### Elastic constant C13 and refractive index of crystals that contain sodium

The table below lists the elastic constant C13 and refractive index of 14 crystals that contain sodium. All values were calculated with PBE in VASP 6.6.1.

| crystal | C13 (GPa) | long-wavelength refractive index |
|---|---|---|
| NaInF4 (R-3m) | 35.9 | 1.526 |
| NaLiCl2 (P4/mmm) | 15.2 | 1.633 |
| Na2HCl (R-3m) | 11.5 | 1.662 |
| RbNaHI (P4mm) | 4.2 | 1.667 |
| Na3ICl2 (P-3m1) | 13.5 | 1.684 |
| BaNa2MgN2O8 (P-3) | 38.7 | 1.716 |
| KNa2PS4 (I-42m) | 15.7 | 1.881 |
| NaLuO2 (I4_1/amd) | 63.5 | 1.907 |
| NaAgCl2 (P4/mmm) | 23.3 | 1.926 |
| NaLi6BiO6 (R-3m) | 48.4 | 1.968 |
| NaTi2BiO6 (P4mm) | 46.7 | 2.280 |
| KNaTaNbO6 (R3) | 77.7 | 2.296 |
| NaLiTa2O4 (P-3m1) | 47.5 | 2.748 |
| NaLiNb2O4 (P-3m1) | 44.5 | 2.890 |

NaLiNb2O4 came out with the highest refractive index, 2.890, and NaInF4 with the lowest refractive index, 1.526. When the crystals were compared, those with a higher elastic constant C13 mostly also had a higher refractive index. This did not hold for NaInF4 and Na3ICl2. The elastic constant C13 of NaInF4 was higher, 35.9 GPa against 13.5 GPa, yet its refractive index was lower, 1.526 against 1.684.